# Computed maximum gap near the Fermi level and distance to the site's neighbours for point defects in crystals that contain silicon

Below are 9 point defects in crystals that contain silicon with their maximum gap near the Fermi level and distance to the site's neighbours. All values were calculated with LDA in GPAW 26.7.0.

```
crystal,crystal structure,defect,max. gap near the Fermi level (eV),mean distance to neighbours (Å)
SiGe,R-3m,"As-doped, cell of 28 atoms",0.34,2.453
Si2Ge,P3m1,"As-doped, cell of 36 atoms",0.22,2.434
SiO2,I-42d,25% Li,4.26,1.894
Si3N4,I-43d,"O-doped, cell of 28 atoms",3.70,1.811
HfSiO4,I4_1/amd,"Bi-doped, cell of 36 atoms",3.15,2.267
Si4Ge5Sn,I-4,8.33% B,0.38,2.105
Si9Ge,R3m,"Al-doped, cell of 40 atoms",0.30,2.411
Si7Ge,Pmm2,"P-doped, cell of 32 atoms",0.34,2.321
Si3Ge,C2/m,12.5% P,0.43,2.342
```

SiO2 with 25% Li has the largest maximum gap near the Fermi level in the table, at 4.26 eV, and As-doped Si2Ge the smallest, at 0.22 eV. Broadly, the larger the distance to the site's neighbours, the smaller the maximum gap near the Fermi level, though the rule is not strict. There are exceptions, such as As-doped SiGe compared with Al-doped Si9Ge. The distance to the site's neighbours is larger for As-doped SiGe, at 2.453 Å rather than 2.411 Å, and yet the maximum gap near the Fermi level is larger, at 0.34 eV rather than 0.30 eV. Averaged over the 6 crystals that contain germanium, the maximum gap near the Fermi level is 0.34 eV. For the others it is 3.70 eV.